For 7 crystals of space group Pm-3m, the band gaps were calculated with HSE06, using VASP, and are summarised in the table. Structures relaxed previously with PBEsol were used for these calculations. Mean atomic masses are given for reference and were obtained from the formulae, not from the calculations.

| crystal | mean atomic mass (u) | band gap (eV) |
|---|---|---|
| Te | 127.60 | 0.0 |
| Mg3SbH3 | 28.24 | 2.2 |
| Sr3PbO | 97.21 | 0.2 |
| SrPb3S4 | 104.68 | 0.8 |
| BaSr3O4 | 58.02 | 3.9 |
| Mg3BiH3 | 40.70 | 1.8 |
| Na4Br3Cl | 45.89 | 5.7 |

- On the whole, the band gap is smaller where the mean atomic mass is higher, although the tendency is not strict.
- The tendency does not hold for BaSr3O4 compared with Mg3BiH3. With mean atomic mass values of 58.02 u and 40.70 u, their band gaps are 3.9 eV and 1.8 eV, so the band gap of BaSr3O4 is larger.
- Of the crystals listed, Na4Br3Cl has the largest band gap, at 5.7 eV, and Te the smallest, at 0.0 eV.